# Properties of crystals of space group Pmm2: formation energy, maximum zone-centre phonon frequency without LO shift and shear modulus

This table contains formation energy, maximum zone-centre phonon frequency without LO shift and shear modulus of 13 crystals of space group Pmm2, computed at the MACE-MPA-0 level with MACE.

\begin{tabular}{lrrr}
\hline
crystal & formation energy (eV/atom) & max. phonon at Γ, no LO shift (cm⁻¹) & shear modulus (GPa) \\
\hline
Ta3Nb3Pb2 & 0.1614 & 152.3 & 59 \\
In3Cu4Sn & 0.0322 & 174.7 & 18 \\
Co2AgIr & 0.3587 & 209.1 & 62 \\
CoPdGe2 & -0.1722 & 215.6 & 32 \\
Mn2Ni6Pd3Pt & -0.0934 & 241.4 & 77 \\
CoNiCu2 & 0.0389 & 251.4 & 70 \\
Co2NiRh & 0.0379 & 252.2 & 100 \\
TaNbMo2P4 & -0.7839 & 280.9 & 128 \\
TaNb3P4 & -0.9510 & 294.0 & 116 \\
TaAlCo5Ru & -0.2013 & 312.4 & 76 \\
Ti2NbCo8Cu & -0.1719 & 358.0 & 73 \\
LiZrNbCu & 0.1670 & 399.2 & 25 \\
WMoN2 & -0.3290 & 630.9 & 210 \\
\hline
\end{tabular}

- Crystals with a higher formation energy mostly have a lower shear modulus.
- One exception is given by Co2AgIr and In3Cu4Sn, with values of formation energy of 0.3587 eV/atom and 0.0322 eV/atom and values of shear modulus of 62 GPa and 18 GPa. Here the crystal with the higher formation energy, Co2AgIr, has the higher shear modulus.
- Another exception is found for Co2NiRh and CoPdGe2. Although Co2NiRh has the higher formation energy (0.0379 eV/atom against -0.1722 eV/atom), its shear modulus of 100 GPa is higher than that of CoPdGe2 (32 GPa).
- Averaged over the 4 crystals that contain copper, the shear modulus is 46 GPa. The remaining crystals average 96 GPa.
- The shear modulus ranges from 18 GPa for In3Cu4Sn to 210 GPa for WMoN2.